This page collects the elastic constant C44 and entropy at 298 K of 13 crystals of two elements, as calculated with LDA in Quantum ESPRESSO.

| crystal | C44 (GPa) | entropy at 298 K (J/(K·mol of atoms)) |
|---|---|---|
| CdO (rock salt) | 47.21 | 27.9 |
| CaS (rock salt) | 35.20 | 26.9 |
| Li2S (antifluorite) | 37.50 | 18.9 |
| AgCl (rock salt) | 4.30 | 45.3 |
| GaAs (zinc blende) | 58.13 | 32.4 |
| AlP (zinc blende) | 61.74 | 20.9 |
| LiI (rock salt) | 16.88 | 40.1 |
| ScAs (rock salt) | 43.11 | 28.9 |
| LaP (rock salt) | 32.54 | 33.1 |
| ZnS (zinc blende) | 51.84 | 28.6 |
| BaTe (rock salt) | 11.27 | 49.1 |
| BSb (zinc blende) | 108.90 | 20.5 |
| ZnTe (zinc blende) | 34.97 | 39.9 |

BSb has the highest elastic constant C44 in the table, at 108.90 GPa, while AgCl has the lowest elastic constant C44, at 4.30 GPa. There is a general tendency here: where the elastic constant C44 is higher, the entropy at 298 K is usually lower. This does not hold for GaAs and CaS. The elastic constant C44 of GaAs is higher (58.13 GPa against 35.20 GPa), but its entropy at 298 K of 32.4 J/(K·mol of atoms) is higher than the 26.9 J/(K·mol of atoms) of CaS. Taking only the 5 crystals that have the zinc-blende structure, the mean elastic constant C44 is 63.12 GPa. For the others it is 28.50 GPa.